**Table of band gaps for crystals of three elements**

9 crystals of three elements with their band gaps, calculated with PBE0 in the unnamed code. The structures used had been relaxed with PBE. Unlike the other columns, mean atomic mass follows directly from the formula.

```
crystal	band gap (eV)	mean atomic mass (u)
Rb2NiTe2 (Immm)	1.99	97
Rb3Na2Br5 (I4/mmm)	5.67	70
Ga3As2P (P3m1)	2.08	65
YTaO4 (C2/c)	6.46	56
ZrWO5 (P1)	4.05	51
ZrWO5 (I4mm)	3.51	51
ScInN2 (R-3m)	2.86	47
LaSc3N4 (Cmmm)	1.38	41
ScAlO3 (R32)	7.07	24
```

ScAlO3 tops the table in band gap with 7.07 eV, and LaSc3N4 comes last with 1.38 eV. No clear link between mean atomic mass and band gap appears here. Mean band gap: 5.27 eV for the 4 crystals that contain oxygen, 2.80 eV for the rest.